Using the unnamed code with r2SCAN, I calculated the bulk modulus and volume per atom of 13 crystals that contain silicon, as listed below.

| crystal | structure | bulk modulus (GPa) | volume per atom (Å³) |
|---|---|---|---|
| SiO2 | P4_2/mnm | 310 | 7.79 |
| CaSiO3 | cubic perovskite | 244 | 9.11 |
| W2MoSi6 | C222 | 232 | 13.33 |
| NiRuSi2 | P2_1 | 230 | 12.00 |
| TaWSi4 | C2/m | 211 | 13.94 |
| Ni2Si | antifluorite | 185 | 12.15 |
| Hf3TaSiC | Aem2 | 180 | 15.96 |
| Si2GeC | P-4m2 | 124 | 15.08 |
| Si7C | Pmm2 | 109 | 17.30 |
| Si5Ge | C2/m | 93 | 20.55 |
| Cu2SiSnP4 | I-4 | 90 | 19.31 |
| Si2GeSn | Pmm2 | 73 | 24.07 |
| SiSnS | P4/nmm | 42 | 21.06 |

Crystals with a larger volume per atom mostly had a lower bulk modulus. W2MoSi6 and NiRuSi2 did not fit this. The volume per atom of W2MoSi6 was larger (13.33 Å³ against 12.00 Å³), but its bulk modulus was higher, 232 GPa against 230 GPa. I split the table into the 3 crystals that contain tin and the remainder. The mean bulk modulus was 68 GPa for the first group and 192 GPa for the second. The lowest bulk modulus belonged to SiSnS (42 GPa) and the highest bulk modulus to SiO2 (310 GPa).